### Log entry: density of states near the Fermi level and work function of sheets that contain selenium

For 6 sheets that contain selenium we now have density of states near the Fermi level and work function, calculated at the PBE level in Quantum ESPRESSO. They are all in the table. All geometries had been relaxed with PBE+D3(BJ) before this step.

```
crystal,form,DOS within 0.2 eV of the Fermi level (states/eV per atom),work function (eV)
PtSe2,5 layers,0.20,4.78
HfSnSe4,3 layers,0.23,5.81
TaSe2,single layer,0.80,5.35
GeSe2,"turned 180°, Se over Se",0.30,5.51
NbSe2,4 layers,0.56,4.97
NbSbSe4,3 layers,0.19,5.27
```

Work function and density of states near the Fermi level look unrelated in this set, at least as far as we can tell from the table. The work function runs from 4.78 eV for PtSe2 up to 5.81 eV for HfSnSe4.